### A survey of outward shift of the neighbours and gap between filled and empty levels in point defects in crystals that contain arsenic

The 7 point defects in crystals that contain arsenic in the table below are compared by their outward shift of the neighbours and gap between filled and empty levels. Every entry is a calculated value, obtained with PBE+D3(BJ) as implemented in GPAW.

```
crystal    crystal structure                                                                defect  mean outward shift of neighbours (Å)  gap between filled and empty levels (eV)
TiAsCl                  P3m1  Ti vacancy, +1% biaxial strain in the (0001) plane, cell of 26 atoms                                -0.148                                      0.14
AlGa2AsP2               P3m1                                          As vacancy, cell of 23 atoms                                -0.233                                      0.00
AlGaInAs3               P3m1                  As vacancy (next to 1 Al and 3 Ga), cell of 23 atoms                                -0.222                                      0.00
Al2AsP                 P-4m2                                    Al-on-P antisite, cell of 32 atoms                                 0.140                                      0.00
Ga3As2P                 P3m1                                           P vacancy, cell of 23 atoms                                -0.203                                      0.00
As2S3                   C2/m                            As vacancy (3-fold site), cell of 29 atoms                                 0.080                                      0.00
As2Se3                  C2/m                            Se vacancy (site 3 of 3), cell of 29 atoms                                -0.110                                      0.45
```

No consistent connection between gap between filled and empty levels and outward shift of the neighbours can be read from these values. The largest outward shift of the neighbours in the table belongs to the Al-on-P antisite in Al2AsP (0.140 Å), the smallest to the As vacancy in AlGa2AsP2 (-0.233 Å).